The 16 crystals that contain iron in the table come with their density and Young's modulus. These are MACE-MPA-0 results from MACE.

\begin{tabular}{lrrr}
\hline
crystal & structure & density (g/cm³) & Young's modulus (GPa) \\
\hline
SrFePdGe2 & I-4m2 & 6.8 & 94 \\
Fe3W3Sn2 & P-6m2 & 12.8 & 103 \\
FePtSiGe & P2\_1 & 10.4 & 104 \\
Fe2Pd & C2/c & 9.0 & 107 \\
HfFeCoNi & P4mm & 10.6 & 122 \\
Ba2FeSnO6 & P4/mmm & 6.5 & 173 \\
Fe3Co3Ni2Pd & P31m & 8.8 & 174 \\
FeNi6Pt & Pmm2 & 10.7 & 216 \\
MnFe2PtB4 & Pm & 9.7 & 225 \\
Mn2FeCo2 & I4/mmm & 8.7 & 228 \\
FeRu & CsCl type & 10.0 & 245 \\
FeNi2Ir & Pmm2 & 12.4 & 292 \\
Cr4Fe3RuN2 & I4/mmm & 8.0 & 301 \\
FeCo2NiB4 & Pm & 7.3 & 317 \\
TaAlFe2 & Heusler & 10.3 & 318 \\
Fe6CoNiB8 & C2 & 7.2 & 380 \\
\hline
\end{tabular}

We see no clear pattern between Young's modulus and density in this set.